### Calculated maximum gap near the Fermi level and maximum shift of a host atom of point defects in crystals that contain cadmium

Calculations with PBE, performed in VASP, provide the maximum gap near the Fermi level and maximum shift of a host atom of the 13 point defects in crystals that contain cadmium shown below.

| crystal | crystal structure | defect | max. gap near the Fermi level (eV) | max. shift of a host atom (Å) |
|---|---|---|---|---|
| Mg4CdSe5 | R3m | Se vacancy (site 1 of 5), cell of 29 atoms | 1.54 | 0.935 |
| Mg3Zn2CdO6 | Pm | Mg vacancy (site 1 of 3), cell of 23 atoms | 1.32 | 0.330 |
| Zn3Cd2SeS4 | R3m | Zn-on-Cd antisite (site 2 of 2), cell of 30 atoms | 1.18 | 0.211 |
| Cd2TeSe | P-4m2 | Se vacancy, cell of 31 atoms | 0.99 | 0.772 |
| MgCd4Se5 | R3m | Mg-on-Cd antisite (site 3 of 4), cell of 30 atoms | 0.85 | 0.080 |
| ZnCdSn2O6 | R3 | Sn vacancy (site 2 of 2), cell of 39 atoms | 0.75 | 0.474 |
| HgCdTe2 | P1 | Hg vacancy (2-fold site), cell of 23 atoms | 0.66 | 1.031 |
| Cd8Te6SeS | Pmm2 | Cd vacancy (next to 1 Se and 3 Te), cell of 31 atoms | 0.61 | 0.293 |
| Al2CdSe4 | spinel | Cd interstitial, cell of 29 atoms | 0.60 | 1.842 |
| MgZnCd2O4 | Pm | Zn-on-Cd antisite (site 2 of 2), cell of 32 atoms | 0.59 | 0.216 |
| AlInCdO4 | R3m | O vacancy (site 3 of 4), cell of 27 atoms | 0.50 | 0.276 |
| Cd5HgSe4S2 | P3m1 | S vacancy (next to 4 Cd), cell of 35 atoms | 0.39 | 0.746 |
| CdSnF6 | R-3 | Cu interstitial, cell of 33 atoms | 0.23 | 0.140 |

A trend linking the maximum shift of a host atom to the maximum gap near the Fermi level cannot be discerned among these values. The largest maximum shift of a host atom belongs to the Cd interstitial in Al2CdSe4 (1.842 Å), the smallest to the Mg-on-Cd antisite in MgCd4Se5 (0.080 Å).